Below you will find 11 point defects in crystals that contain gallium, each with its defect formation energy and maximum shift of a host atom. These numbers were calculated, not measured: the method is PBEsol, and the program is Quantum ESPRESSO.

| crystal | crystal structure | defect | defect formation energy (eV) | max. shift of a host atom (Å) |
|---|---|---|---|---|
| GaIn2As3 | I-4m2 | Ga vacancy, cell of 29 atoms | 3.2 | 0.275 |
| GaInN2 | P3m1 | N vacancy (next to 3 Ga and 1 In), cell of 35 atoms | 2.6 | 0.359 |
| TiGa | P4/mmm | Ti-on-Ga antisite, cell of 32 atoms | 2.3 | 0.028 |
| Ga2In3As2P3 | R3m | As vacancy (next to 1 Ga and 3 In), cell of 29 atoms | 1.9 | 0.494 |
| ZnGa6SiN8 | P-42m | N vacancy (next to 3 Ga and 1 Si), cell of 31 atoms | 4.3 | 0.198 |
| AlGa2P3 | P3m1 | Cu interstitial, cell of 25 atoms | 1.8 | 0.089 |
| Ga4InN5 | I-4 | He interstitial, cell of 31 atoms | 2.1 | 0.045 |
| AlGaIn2O6 | P-6m2 | O vacancy (next to 3 Al), cell of 29 atoms | 6.2 | 0.036 |
| InGaZnO4 | R3m | N interstitial, cell of 29 atoms | 4.7 | 0.699 |
| Al3Ga3In2N8 | Pm | In vacancy (site 1 of 2), cell of 31 atoms | 5.8 | 0.181 |
| Ga2B3N5 | Cm | N vacancy (site 5 of 5), cell of 29 atoms | 4.7 | 0.592 |

Knowing the maximum shift of a host atom of a crystal here does not tell you much about its defect formation energy. The maximum shift of a host atom runs from 0.028 Å for the Ti-on-Ga antisite in TiGa up to 0.699 Å for the N interstitial in InGaZnO4. We treat every defect as neutral, with energies given for atoms exchanged with the pure elements.